**Crystals that contain aluminium compared by Debye temperature and elastic constant C11**

For 9 crystals that contain aluminium, the table gives the Debye temperature and elastic constant C11 as calculated with PET-MAD-S 1.6 in UPET. Unlike the other columns, the mean atomic mass is not a calculated result but follows from the formula.

| crystal | structure | elastic Debye temperature (K) | C11 (GPa) | mean atomic mass (u) |
|---|---|---|---|---|
| Al5InN6 | P4/mmm | 905.85 | 534.4 | 27.8 |
| AlB3AsP3 | P3m1 | 718.33 | 243.4 | 28.4 |
| Li2AlRh | F-43m | 410.78 | 109.3 | 35.9 |
| Al2GaAs2P | I-4m2 | 390.88 | 133.4 | 50.8 |
| Al2In3P5 | R3m | 349.64 | 123.5 | 55.3 |
| Al3SbAs2 | P3m1 | 336.78 | 110.6 | 58.8 |
| AlRu | P2_13 | 453.29 | 298.1 | 64.0 |
| Al2In3Sb3As2 | R3m | 236.34 | 85.8 | 91.4 |
| TaAlRu2 | P4/mmm | 433.51 | 391.9 | 102.5 |

Of all entries, Al5InN6 shows the highest elastic constant C11 (534.4 GPa), while Al2In3Sb3As2 shows the lowest elastic constant C11 (85.8 GPa). On the whole, the crystals with the higher Debye temperature also have the higher elastic constant C11. AlB3AsP3 and TaAlRu2 break the tendency. The Debye temperature is higher for AlB3AsP3 (718.33 K, against 433.51 K), while the elastic constant C11 is lower for AlB3AsP3 (243.4 GPa, against 391.9 GPa). The trend fails for Li2AlRh and Al2In3P5 too. Here Li2AlRh carries the higher Debye temperature (410.78 K against 349.64 K), while the elastic constant C11 of Li2AlRh, 109.3 GPa, is lower than the 123.5 GPa of Al2In3P5.